## Screening of crystals of three elements by band gaps

This table brings together the band gaps of 12 crystals of three elements. The numbers come from calculations with MN15-L in VASP. We took structures that had already been relaxed with r2SCAN. Unlike the other columns, the mean atomic mass is taken straight from the formula.

| crystal | band gap (eV) | mean atomic mass (u) |
|---|---|---|
| Ba2Bi2O5 (P2_1/c) | 2.3 | 85.8 |
| Al4GaSb5 (I-4) | 1.3 | 78.6 |
| Ga4SbAs3 (P6_3mc) | 0.9 | 78.2 |
| Ga4SbAs3 (Amm2) | 0.6 | 78.2 |
| Al4GaAs5 (I-4) | 1.8 | 55.2 |
| Al2CuRu (P4/mmm) | 0.0 | 54.6 |
| TiSnO3 (P4mm) | 1.3 | 42.9 |
| ZrTiSi4 (P-1) | 0.0 | 41.9 |
| NiCuO2 (Pmmm) | 0.0 | 38.6 |
| VCrB2 (C2/m) | 0.0 | 31.1 |
| LiNbO3 (R3c) | 4.3 | 29.6 |
| ScAlO3 (R-3c) | 5.2 | 24.0 |

The mean band gap is 2.6 eV among the 5 crystals that contain oxygen and 0.7 eV among the rest. Across this set, knowing the mean atomic mass of a crystal says little about its band gap.